# Calculated volume per atom and density of crystals that contain antimony

Calculations with LDA in CP2K provided the volume per atom and density for the 16 crystals that contain antimony in the following table. The mean atomic mass is not a result of the calculations but follows directly from the formula.

```
crystal       structure  volume per atom (Å³)  mean atomic mass (u)  density (g/cm³)
B4SbP3            P-43m                  12.7                    32            4.216
Al4SbP3           P-43m                  21.9                    40            3.059
B4SbAs2P          P-42m                  13.7                    43            5.234
BiSbP2O8             Pm                  13.0                    43            5.537
Al4SbAs2P           R3m                  23.1                    51            3.681
Al3Sb2N            Imm2                  20.4                    56            4.592
Ca4GaSb            R-3m                  31.4                    59            3.096
Al3InSb2As2          Pm                  26.4                    74            4.624
AlSb               Pmmn                  22.6                    74            5.471
GaIn2Sb2P         I-4m2                  28.7                    96            5.538
AlGaInSb3          Imm2                  29.9                    96            5.342
BiSbSe3              Cc                  26.5                   114            7.101
Ge2Sb2Te5           R3m                  29.3                   114            6.474
SnSb               Pmma                  27.1                   120            7.367
Bi2Sb2Te3Se3         Cm                  29.1                   128            7.318
GeBiSbTe4          R-3m                  30.4                   131            7.134
```

For volume per atom, the extremes are Ca4GaSb with 31.4 Å³ and B4SbP3 with 12.7 Å³. Crystals with a higher mean atomic mass mostly have a larger volume per atom as well. One case against the tendency: SnSb, with a higher mean atomic mass than Ca4GaSb (120 u against 59 u), has a volume per atom of 27.1 Å³, which is smaller than the 31.4 Å³ of Ca4GaSb. A mean volume per atom of 18.9 Å³ holds for the 6 crystals that contain phosphorus, against 27.3 Å³ for all others.